The table lists the density, band gap and maximum atomic spin moment of 15 crystals that contain chromium. We calculate all values with r2SCAN+rVV10 in the unnamed code.

\begin{tabular}{lrrr}
\hline
crystal & density (g/cm³) & band gap (eV) & max. spin moment of an atom (μB) \\
\hline
CrN (I4/mmm) & 6.2 & 0.00 & 2.29 \\
TiTa2CrO8 (Imm2) & 7.4 & 0.24 & 2.47 \\
Cr3Rh5 (Amm2) & 10.3 & 0.00 & 2.95 \\
CrCuBr4 (P2/m) & 5.0 & 0.00 & 3.01 \\
MnCrAl2Cl4O4 (Fmm2) & 3.3 & 0.51 & 3.30 \\
CrAl3Cd2S8 (R-3m) & 3.8 & 1.80 & 2.76 \\
CrH2O2 (Cmc2\_1) & 3.2 & 1.16 & 3.03 \\
VCrP2Se8 (C2) & 4.6 & 0.16 & 2.88 \\
Cr2SiGeSe6 (R3) & 5.1 & 1.23 & 2.96 \\
Cr2SiGeTe6 (R3) & 5.7 & 0.80 & 3.20 \\
Cr3AlCd2S8 (R-3m) & 4.1 & 1.48 & 2.78 \\
ZnCr2S4 (spinel) & 4.0 & 0.88 & 2.76 \\
CrAgTe2 (R3m) & 6.7 & 0.00 & 3.18 \\
VCrTe4 (P-3m1) & 6.6 & 0.00 & 3.05 \\
VCrB4 (Pmma) & 5.2 & 0.00 & 2.07 \\
\hline
\end{tabular}

Of all entries, Cr3Rh5 shows the highest density, at 10.3 g/cm³, while CrH2O2 shows the lowest density, at 3.2 g/cm³. The density and the band gap run in opposite directions: where the density is higher, the band gap is usually smaller. TiTa2CrO8 and CrCuBr4 illustrate a departure: the density is 7.4 g/cm³ for TiTa2CrO8 and 5.0 g/cm³ for CrCuBr4, but the band gap of TiTa2CrO8 (0.24 eV) is larger than that of CrCuBr4 (0.00 eV).